Ran 8 crystals that contain sulfur in SIESTA with RPBE. The table lists the resulting minimum direct gaps. Geometry came from an earlier relaxation with LDA, not with the method used here. Mean atomic mass here is a formula value, not an output of the runs.

```
crystal              minimum direct gap (eV)  mean atomic mass (u)
NaAg2PS4 (I-42m)                        2.36                  49.7
Mg3ZnS4 (P4/mmm)                        2.06                  33.3
NaAg2AsS4 (I-42m)                       1.31                  55.2
IrSbS (Pmn2_1)                          1.04                 115.3
NaNbAg2S4 (I-42m)                       0.96                  57.5
NaAg2SbS4 (I-42m)                       0.93                  61.1
Li2Bi2Se3S (Imm2)                       0.69                  87.6
Na4Ag4TeSe2S (I4mm)                     0.51                  70.1
```

- Minimum direct gap runs from 0.51 eV for Na4Ag4TeSe2S up to 2.36 eV for NaAg2PS4.
- Crystals with a higher mean atomic mass mostly have a smaller minimum direct gap. Not without exceptions.
- Compare IrSbS and NaAg2SbS4. IrSbS has the higher mean atomic mass, 115.3 u against 61.1 u. But its minimum direct gap is larger, 1.04 eV against 0.93 eV.
- NaAg2PS4 2.36 eV, NaAg2AsS4 1.31 eV, NaAg2SbS4 0.93 eV. Going down the group, minimum direct gap decreases each time.